The table lists distance to the site's neighbours, density of states near the Fermi level, substitution energy and change in volume per atom for 6 titanium-doped crystals, calculated with PBEsol in the unnamed code.

```
crystal  crystal structure                      defect  mean distance to neighbours (Å)  DOS within 0.4 eV of the Fermi level (states/eV per atom)  substitution energy (eV)  change in volume (%)
TaB2                P6/mmm  Ti-doped, cell of 24 atoms                           2.3974                                                       0.30                    -1.542                 -0.89
NbN              NiAs type  Ti-doped, cell of 36 atoms                           2.1767                                                       0.24                    -1.075                 -0.59
CoSi2             fluorite  Ti-doped, cell of 24 atoms                           2.3427                                                       0.40                     0.024                  1.76
Sc5Si3            P6_3/mcm  Ti-doped, cell of 48 atoms                           2.7443                                                       0.72                     0.186                 -0.85
ZrHfV4               F-43m  Ti-doped, cell of 24 atoms                           2.9893                                                       1.80                     0.204                 -0.97
WSi2                I4/mmm  Ti-doped, cell of 27 atoms                           2.6490                                                       0.17                     1.106                  1.33
```

- Crystals with a larger distance to the site's neighbours mostly have a higher substitution energy, with some exceptions.
- One exception: the distance to the site's neighbours of Ti-doped TaB2 is larger than that of Ti-doped NbN, 2.3974 Å against 2.1767 Å, yet its substitution energy, -1.542 eV, is lower than -1.075 eV.
- Ti-doped WSi2 has the highest substitution energy at 1.106 eV. Ti-doped TaB2 has the lowest substitution energy at -1.542 eV.

The defects are neutral. Their energies are for atoms exchanged with the pure elements.